We consider 15 crystals that contain antimony. Their mean nearest-neighbour distance and density of states near the Fermi level, given in the table, are results of LDA calculations carried out in CP2K. The mean atomic mass in the table is not a result of the calculations. It follows directly from the chemical formula.

```
crystal            mean atomic mass (u)  mean nearest-neighbour distance (Å)  DOS within 0.2 eV of the Fermi level (states/eV per atom)
BiSbTe4 (P-6m2)                     140                                3.106                                                       0.73
Pb3Sb (Pmmm)                        186                                3.383                                                       0.54
Al4Sb3As (Cmmm)                      69                                2.863                                                       0.45
AlIn4Sb4P (P4mm)                    100                                2.801                                                       0.44
VGe2SbTe5 (P3m1)                    106                                2.833                                                       0.43
MgNi2Sb (Heusler)                    66                                2.622                                                       0.41
Ga3SbAs4 (P3m1)                      79                                2.470                                                       0.34
SnSb (I4mm)                         120                                2.842                                                       0.32
AlB3Sb4 (P-6m2)                      68                                2.332                                                       0.29
In2Sb2Te5Se (Cm)                    119                                2.880                                                       0.26
Zn5CdSb4 (P-42m)                     93                                2.681                                                       0.23
Ga3Sb2N5 (R3m)                       52                                2.020                                                       0.21
CdSnSb2 (R3m)                       119                                2.756                                                       0.21
SiPbSb2 (R3m)                       120                                2.644                                                       0.21
B3SbN4 (Pmm2)                        26                                1.475                                                       0.20
```

A larger mean nearest-neighbour distance is generally accompanied by a higher density of states near the Fermi level in this table. One exception is In2Sb2Te5Se. Its mean nearest-neighbour distance of 2.880 Å exceeds the 2.801 Å of AlIn4Sb4P, while its density of states near the Fermi level, at 0.26 states/eV per atom, is lower than that of AlIn4Sb4P, at 0.44 states/eV per atom. CdSnSb2 and Ga3SbAs4 provide another counterexample. With 2.756 Å against 2.470 Å, CdSnSb2 has the larger mean nearest-neighbour distance of the two, but its density of states near the Fermi level, 0.21 states/eV per atom, is lower than the value of 0.34 states/eV per atom for Ga3SbAs4. The mean nearest-neighbour distance hardly distinguishes AlIn4Sb4P (2.801 Å) from CdSnSb2 (2.756 Å). The density of states near the Fermi level, however, does: 0.44 states/eV per atom for AlIn4Sb4P, 0.21 states/eV per atom for CdSnSb2. If we separate the 3 crystals that contain tellurium from the rest, we find a mean density of states near the Fermi level of 0.47 states/eV per atom for them and of 0.32 states/eV per atom for the others. Among these crystals, BiSbTe4 has the highest density of states near the Fermi level and B3SbN4 the lowest.